# Calculated maximum atomic spin moment and gap between filled and empty levels of point defects in crystals that contain tin

The table lists the maximum atomic spin moment and gap between filled and empty levels of 8 point defects in crystals that contain tin, calculated with PBE in VASP. The geometries used here come from an earlier relaxation with PBEsol.

| crystal | crystal structure | defect | max. spin moment of an atom (μB) | gap between filled and empty levels (eV) |
|---|---|---|---|---|
| GeSnO4 | Cmmm | Ge vacancy, cell of 23 atoms | 0.472 | 0.00 |
| Ge3SnO8 | Immm | Ge vacancy (site 2 of 2), cell of 35 atoms | 0.475 | 0.00 |
| GeSn3O8 | Pmmm | Sn vacancy (site 1 of 3), cell of 23 atoms | 0.484 | 0.00 |
| ZnCdSn2O6 | R3 | In-doped, cell of 40 atoms | 0.073 | 0.00 |
| HfSi2SnO8 | I-4m2 | B-doped, cell of 36 atoms | 0.185 | 0.17 |
| Ge3Sn3N8 | P-6 | C-doped, cell of 28 atoms | 0.351 | 0.25 |
| SnSiO4 | I-4 | Bi-doped, cell of 30 atoms | 0.156 | 0.30 |
| Si2SnO6 | C2 | Sn vacancy, cell of 35 atoms | 0.672 | 0.48 |

For these crystals, the gap between filled and empty levels is not a useful indicator of the maximum atomic spin moment. The 3 crystals that contain silicon have a mean gap between filled and empty levels of 0.32 eV. The others average 0.05 eV.